**Calculated densities of states near the Fermi level of crystals that contain molybdenum**

We consider here 13 crystals that contain molybdenum, whose densities of states near the Fermi level were computed with LDA in CP2K 2026.2 and are listed in the table that follows. The geometries used here are those obtained from an earlier relaxation with r2SCAN. It should be borne in mind that the mean atomic mass follows from the formula rather than from the calculations.

| crystal | structure | DOS within 0.2 eV of the Fermi level (states/eV per atom) | mean atomic mass (u) |
|---|---|---|---|
| MoSiC | I4mm | 0.63 | 45.3 |
| MoN | P6_3/mmc | 0.39 | 55.0 |
| Ti2Mo2CN | Imm2 | 0.81 | 52.3 |
| Mo2B | I4/mcm | 0.71 | 67.6 |
| MoAs | Pnma | 0.60 | 85.4 |
| MoB | I4_1/amd | 0.33 | 53.4 |
| TiMoC | I-4m2 | 0.60 | 51.9 |
| Ni4Mo | I4/m | 1.03 | 66.1 |
| Ti3Mo2C2N3 | R3m | 0.44 | 40.2 |
| Ti3MoN2 | Imm2 | 0.72 | 44.6 |
| Ti4Mo2CN | P-3m1 | 0.89 | 51.2 |
| GaMo2C | P6_3/mmc | 0.57 | 68.4 |
| Ti2VMoN2 | Imm2 | 0.73 | 45.1 |

Within this table, the density of states near the Fermi level and the mean atomic mass show no clear relation to one another. Mo2B and Ti3MoN2 have almost the same density of states near the Fermi level (0.71 states/eV per atom and 0.72 states/eV per atom), but clearly different mean atomic masses: 67.6 u and 44.6 u. The extremes of density of states near the Fermi level are found in Ni4Mo (1.03 states/eV per atom) and MoB (0.33 states/eV per atom).